**Transverse speed of sound and longitudinal speed of sound of crystals of space group Pm that contain silicon**

The table below lists the transverse speed of sound and longitudinal speed of sound of 7 crystals of space group Pm that contain silicon, all calculated with MACE-MPA-0 in MACE.

```
crystal      transverse speed of sound (km/s)  longitudinal speed of sound (km/s)
ZrTi2PtSi4                              2.813                                5.70
Ni6Pd2Si7Ge                             3.152                                6.03
Co3PtSi3Ge                              3.152                                5.86
CoRu3Si2Ge2                             3.408                                6.10
NiPdRu2Si4                              3.462                                6.29
TaPt7Si8                                2.353                                4.82
NiPt3Si3Ge                              2.429                                4.81
```

The longitudinal speed of sound ranges from 4.81 km/s for NiPt3Si3Ge up to 6.29 km/s for NiPdRu2Si4. When we compare the longitudinal speed of sound with the transverse speed of sound, we see that a higher longitudinal speed of sound usually comes with a higher transverse speed of sound.

TaPt7Si8 and NiPt3Si3Ge depart from this pattern. The longitudinal speed of sound is higher for TaPt7Si8 (4.82 km/s) than for NiPt3Si3Ge (4.81 km/s), yet the transverse speed of sound of TaPt7Si8, at 2.353 km/s, is lower than the 2.429 km/s found for NiPt3Si3Ge. On average, the longitudinal speed of sound is 5.30 km/s for the 4 crystals that contain platinum and 6.14 km/s for the rest.

Calculations like these do not tell us whether all of these crystals can actually be made, and some of them exist only on paper.